**Crystals of space group R3m that contain sulfur and their calculated band gaps**

Listed below are the band gaps of 12 crystals of space group R3m that contain sulfur, as calculated using PBEsol and the FLEUR code. Prior to these calculations, the geometries were relaxed with r2SCAN. The mean atomic mass listed in the table follows from the composition and requires no calculation.

```
crystal     band gap (eV)  mean atomic mass (u)
ZnAlPS               1.98                  38.8
Na3SbSeS3            1.70                  45.7
ZnAlAsS              1.21                  49.8
VCu3SeS3             0.94                  52.1
CrAgS2               0.65                  56.0
GePbTeS              0.61                 109.9
GeSnTeS              0.40                  87.8
CdPbTeS              0.23                 119.8
Zn5TeSeS3            0.19                  63.0
Cd5Te2SeS2           0.00                  96.0
Zn3Cd2TeS4           0.00                  67.7
AuSbS2               0.00                  95.7
```

For most of the crystals, a higher mean atomic mass goes together with a smaller band gap. One departure from the trend involves GePbTeS and Zn3Cd2TeS4: GePbTeS has the higher mean atomic mass of the two (109.9 u versus 67.7 u) but the larger band gap (0.61 eV versus 0.00 eV).

These results do not imply that all of the crystals can be prepared. Calculations of this kind are silent on that question, and some of the structures are hypothetical.